### Calculated transverse speed of sound, longitudinal speed of sound, mean nearest-neighbour distance and shear modulus of crystals that contain germanium

The table lists the transverse speed of sound, longitudinal speed of sound, mean nearest-neighbour distance and shear modulus of 16 crystals that contain germanium. All values were calculated with SevenNet-0 in SevenNet.

\begin{tabular}{lrrrr}
\hline
crystal & transverse speed of sound (km/s) & longitudinal speed of sound (km/s) & mean nearest-neighbour distance (Å) & shear modulus (GPa) \\
\hline
Ag4GeCS6 (Cm) & 0.9 & 1.976 & 2.13 & 3.6 \\
BaAuSi2Ge (I4mm) & 1.4 & 3.335 & 2.73 & 12.8 \\
Th2SiGeTe2 (P4/mmm) & 1.9 & 3.647 & 3.08 & 28.9 \\
NiGe (CsCl type) & 0.7 & 4.133 & 2.55 & 4.0 \\
Ni2PdPtGe4 (Pm) & 1.7 & 4.185 & 2.42 & 27.0 \\
Ni2PdIrGe4 (Pm) & 1.6 & 4.187 & 2.41 & 26.1 \\
Zn2CuGeO4 (R3m) & 1.9 & 4.844 & 1.98 & 19.5 \\
Ti2PdRuGe4 (Pm) & 2.1 & 4.875 & 2.58 & 33.1 \\
Mg2Ge (antifluorite) & 2.6 & 4.947 & 2.78 & 20.1 \\
Ni8Si3Ge5 (Pm) & 2.1 & 5.032 & 2.34 & 32.1 \\
HfGeO4 (Pc) & 3.2 & 6.011 & 1.88 & 81.1 \\
MgGeSnO5 (Amm2) & 3.5 & 6.713 & 1.96 & 60.6 \\
HfSiGeSnO8 (P2) & 3.6 & 6.917 & 1.90 & 90.7 \\
Zr3GeO8 (R-3m) & 3.6 & 7.262 & 2.13 & 79.8 \\
Zn2SiGeN4 (Pc) & 4.1 & 7.467 & 1.86 & 92.3 \\
ZrHfSiGeO8 (Imm2) & 4.1 & 7.550 & 1.88 & 106.6 \\
\hline
\end{tabular}

The table shows an inverse link. A higher longitudinal speed of sound mostly comes with a smaller mean nearest-neighbour distance. Compare Mg2Ge with Ag4GeCS6. The longitudinal speed of sound is higher for Mg2Ge (4.947 km/s) than for Ag4GeCS6 (1.976 km/s). Still, the mean nearest-neighbour distance of Mg2Ge is larger, at 2.78 Å against 2.13 Å. Zn2CuGeO4 and Ti2PdRuGe4 have nearly the same longitudinal speed of sound, 4.844 km/s and 4.875 km/s. Their mean nearest-neighbour distance differs clearly, 1.98 Å against 2.58 Å.